In the table below are the change in volume per atom, density of states near the Fermi level and distance to the site's neighbours of 15 sulfur-doped crystals. These values were not taken from elsewhere but calculated by us with rVV10 in the unnamed plane-wave code.

| crystal | crystal structure | defect | change in volume (%) | DOS within 0.4 eV of the Fermi level (states/eV per atom) | mean distance to neighbours (Å) |
|---|---|---|---|---|---|
| CrCuBr4 | P2/m | S-doped, cell of 24 atoms | -0.909 | 0.5 | 2.27 |
| AlBP2 | C2/m | S-doped, cell of 48 atoms | 0.372 | 0.1 | 2.32 |
| VSe2 | CdI2 type | S-doped, cell of 27 atoms | -0.728 | 0.7 | 2.36 |
| AuSe | C2/m | S-doped, cell of 24 atoms | -0.733 | 0.2 | 2.42 |
| W2N3 | P6_3/mmc | S-doped, cell of 40 atoms | 3.030 | 0.4 | 2.43 |
| NbW3Se8 | P-6m2 | S-doped, cell of 36 atoms | -0.414 | 0.3 | 2.45 |
| VWTe2Se2 | P-6m2 | S-doped, cell of 24 atoms | -0.835 | 0.3 | 2.47 |
| ZrTiSe4 | P2/m | S-doped, cell of 24 atoms | -0.697 | 0.3 | 2.50 |
| TaSe2 | P-6m2 | S-doped, cell of 36 atoms | -0.460 | 0.7 | 2.50 |
| Pt5Te2Se8 | P-3m1 | S-doped, cell of 45 atoms | -0.445 | 0.3 | 2.52 |
| HfTe2 | CdI2 type | S-doped, cell of 27 atoms | -0.956 | 0.3 | 2.56 |
| ZrHfTe2Se2 | P2/m | S-doped, cell of 24 atoms | -1.303 | 0.2 | 2.57 |
| In3Se4 | R-3m | S-doped, cell of 28 atoms | -0.744 | 0.2 | 2.60 |
| Sb8Se3 | R-3m | S-doped, cell of 33 atoms | -0.557 | 0.2 | 2.77 |
| Bi3Se4 | R-3m | S-doped, cell of 28 atoms | -0.717 | 0.4 | 3.08 |

The largest change in volume per atom in the table belongs to S-doped W2N3 (3.030 %), and the smallest to S-doped ZrHfTe2Se2 (-1.303 %). No consistent trend links the change in volume per atom to the distance to the site's neighbours across these crystals.

S-doped W2N3 and S-doped NbW3Se8 have almost the same distance to the site's neighbours (2.43 Å and 2.45 Å), yet their change in volume per atom differs clearly, at 3.030 % and -0.414 %. Taking the mean change in volume per atom separately, we obtain 0.594 % for the 3 crystals that contain tungsten and -0.656 % for all others.